**Record of basal-plane lattice thermal conductivity at 300 K and minimum direct gap for crystals that contain indium**

For 7 crystals that contain indium, the basal-plane lattice thermal conductivity at 300 K and minimum direct gap were calculated with r2SCAN using the unnamed plane-wave code. The results are tabulated below. The mean atomic mass in the table was not calculated in these runs. It follows from the formula.

```
crystal      structure  basal-plane lattice thermal conductivity at 300 K (W/(m K))  mean atomic mass (u)  minimum direct gap (eV)
Sc2GaIn2N5         R3m                                                          5.5                  45.9                      2.3
Al3Ga2InSb6       P3m1                                                         22.5                  88.8                      0.3
In2AsP           I-42d                                                         38.4                  83.9                      0.5
GaIn6P7            R3m                                                         38.5                  69.7                      0.9
Al5InAs6          P3m1                                                         41.5                  58.3                      1.6
AlGa2InP4         P3m1                                                         47.3                  50.6                      1.4
ScIn5N6           P3m1                                                         76.5                  58.6                      0.6
```

Sc2GaIn2N5 came out with the largest minimum direct gap (2.3 eV), while Al3Ga2InSb6 had the smallest minimum direct gap (0.3 eV). In most cases, a crystal with a larger minimum direct gap showed a lower mean atomic mass. Against this tendency, the mean atomic mass of GaIn6P7 (69.7 u) was higher than that of ScIn5N6 (58.6 u), even though GaIn6P7 had the larger minimum direct gap (0.9 eV against 0.6 eV).